**Outward shift of the neighbours and maximum gap near the Fermi level for a set of point defects in crystals that contain lanthanum**

Below are calculated outward shift of the neighbours and maximum gap near the Fermi level for 9 point defects in crystals that contain lanthanum. The calculations used r2SCAN and ran in VASP 6.6.1.

| crystal | crystal structure | defect | mean outward shift of neighbours (Å) | max. gap near the Fermi level (eV) |
|---|---|---|---|---|
| La2O3 | Ia-3 | La vacancy (site 2 of 2), cell of 39 atoms | 0.484 | 4.034 |
| LaYO3 | P3m1 | O vacancy (3-fold site), cell of 29 atoms | 0.073 | 3.178 |
| LaZnSbO | P4/nmm | Zn vacancy, cell of 31 atoms | -0.109 | 0.416 |
| LaTaO4 | P2_1/c | O vacancy (site 3 of 4), cell of 23 atoms | -0.005 | 2.692 |
| LaP3O9 | C222_1 | O vacancy (site 1 of 5), cell of 25 atoms | -0.327 | 5.219 |
| La2LuY3O9 | P3m1 | Y vacancy (site 3 of 3), cell of 44 atoms | 0.258 | 4.406 |
| LaTa2AlO8 | C2 | Ta vacancy (6-fold site), cell of 35 atoms | 0.664 | 2.966 |
| La2TaNbO8 | P2 | O vacancy (site 4 of 4), cell of 23 atoms | -0.151 | 2.865 |
| La2Sn2O7 | Fd-3m | O vacancy (next to 4 La), cell of 43 atoms | -0.005 | 3.235 |

The outward shift of the neighbours ranges from -0.327 Å for the O vacancy in LaP3O9 up to 0.664 Å for the Ta vacancy in LaTa2AlO8. Does the maximum gap near the Fermi level follow the outward shift of the neighbours here? Not in any clear way.